Listed below are the electron affinity, surface energy and ionisation energy of 12 films that contain indium. None of the values is taken from experiment: each was calculated with PBE, with Quantum ESPRESSO used for the runs.

\begin{tabular}{lrrrrr}
\hline
crystal & crystal structure & film & electron affinity (eV) & surface energy (J/m²) & ionisation energy (eV) \\
\hline
Na2InCuP2(001) & P-4m2 & 21.3 Å & 2.183 & 0.24 & 2.217 \\
Ga4InSb2As3(010) & Imm2 & 8.5 Å & 4.146 & 0.46 & 4.511 \\
GaIn2Sb2As(010) & Imm2 & 20.2 Å & 4.474 & 0.37 & 4.518 \\
Al2GaIn2Sb5(100) & Imm2 & 9.1 Å & 3.856 & 0.42 & 4.699 \\
AlGa2In2As5(11-20) & R3m & 8.4 Å & 3.963 & 0.47 & 5.009 \\
GaInSbAs(11-20) & P3m1 & 6.6 Å & 4.266 & 0.40 & 5.023 \\
AlGa3InAs5(010) & Cm & 8.3 Å & 3.900 & 0.55 & 5.027 \\
GaIn5P6(10-10) & P31m & 18.7 Å & 4.154 & 0.54 & 5.118 \\
GaInAsN(11-20) & R3m & 3.8 Å & 3.749 & 0.42 & 5.365 \\
Al3In2As3P2(11-20) & R3m & 4.1 Å & 3.646 & 0.49 & 5.556 \\
Ga4InP5(100) & Imm2 & 4.0 Å & 3.651 & 0.54 & 5.574 \\
ScInO3(10-10) & P6\_3/mmc & 9.0 Å & 4.201 & 1.03 & 5.648 \\
\hline
\end{tabular}

Of the crystals listed, ScInO3(10-10) has the highest surface energy (1.03 J/m²), while Na2InCuP2(001) has the lowest surface energy (0.24 J/m²). As a rule, though not without exceptions, the surface energy is higher for those crystals whose ionisation energy is higher. If GaInSbAs(11-20) is compared with Ga4InSb2As3(010), the tendency is seen to be reversed. The ionisation energy of GaInSbAs(11-20) (5.023 eV) is higher than that of Ga4InSb2As3(010) (4.511 eV), whereas its surface energy (0.40 J/m²) is lower than that of Ga4InSb2As3(010) (0.46 J/m²). If Ga4InP5(100) is compared with ScInO3(10-10), the values of ionisation energy, 5.574 eV and 5.648 eV, are seen to be close, while those of surface energy, 0.54 J/m² and 1.03 J/m², are not.